The Debye temperature, Poisson's ratio and elastic constant C33 given here for 9 crystals that contain silicon were calculated, with MACE-MPA-0 as the method and MACE as the code. Keep in mind that the mean atomic mass comes from the formula alone, not from the calculations.

| crystal | structure | elastic Debye temperature (K) | Poisson's ratio | mean atomic mass (u) | C33 (GPa) |
|---|---|---|---|---|---|
| Hf6AlSiC4 | P-6m2 | 449.5 | 0.232 | 97.84 | 339.90 |
| NbSi6C7 | R3m | 874.3 | 0.239 | 24.68 | 436.80 |
| WSiGe | P3_212 | 478.9 | 0.275 | 94.85 | 389.24 |
| Nb2SiAs | P6_3/mmc | 430.8 | 0.280 | 72.20 | 234.92 |
| TiSi3C4 | P-4m2 | 772.4 | 0.286 | 22.52 | 291.30 |
| Nb2Co2SiGe | P-4m2 | 449.3 | 0.318 | 67.40 | 297.19 |
| LaTiSi | I4_1md | 251.5 | 0.355 | 71.62 | 111.70 |
| Zn2SiSnO6 | R-3 | 369.4 | 0.400 | 37.35 | 234.18 |
| ZrNbSi | P3m1 | 218.7 | 0.414 | 70.74 | 156.54 |

Of all entries, NbSi6C7 has the highest elastic constant C33 (436.80 GPa), while LaTiSi has the lowest (111.70 GPa). In most cases, the crystal with the higher Debye temperature also has the higher elastic constant C33.

Compare TiSi3C4 and Hf6AlSiC4: TiSi3C4 has a higher Debye temperature, 772.4 K against 449.5 K, and still its elastic constant C33 of 291.30 GPa is lower than the 339.90 GPa of Hf6AlSiC4. Splitting the table helps here: 3 crystals contain carbon, with a mean elastic constant C33 of 356.00 GPa, while the other crystals average 237.29 GPa.